Table of band gaps for crystals that contain zirconium

The table below lists the band gaps of 8 crystals that contain zirconium, as I calculated them with WC in PySCF. The crystal structures come from an earlier relaxation with PBE. Unlike the other columns, the mean atomic mass comes from the formula, not from the calculations.

| crystal | structure | band gap (eV) | mean atomic mass (u) |
|---|---|---|---|
| ZrHf3N4 | Cmmm | 0.000 | 85.34 |
| ZrHfN2 | P-6m2 | 0.000 | 74.43 |
| ZrSnPb2O6 | R3m | 2.772 | 72.03 |
| BaZrO3 | cubic perovskite | 3.000 | 55.31 |
| Zr2HfO6 | P-3m1 | 3.351 | 50.77 |
| ZrO2 | P4_2/nmc | 3.937 | 41.07 |
| ZrHfO4 | P-4m2 | 4.194 | 55.62 |
| ZrSiO4 | F-43m | 5.163 | 30.55 |

The mean atomic mass and the band gap tend to move in opposite directions, with some exceptions. I note ZrHfO4 and Zr2HfO6 as one departure from the rule. The mean atomic mass of ZrHfO4 (55.62 u) is higher than that of Zr2HfO6 (50.77 u), and still its band gap, 4.194 eV, is larger than 3.351 eV. The 4 crystals that contain hafnium have a mean band gap of 1.886 eV, the others one of 3.718 eV.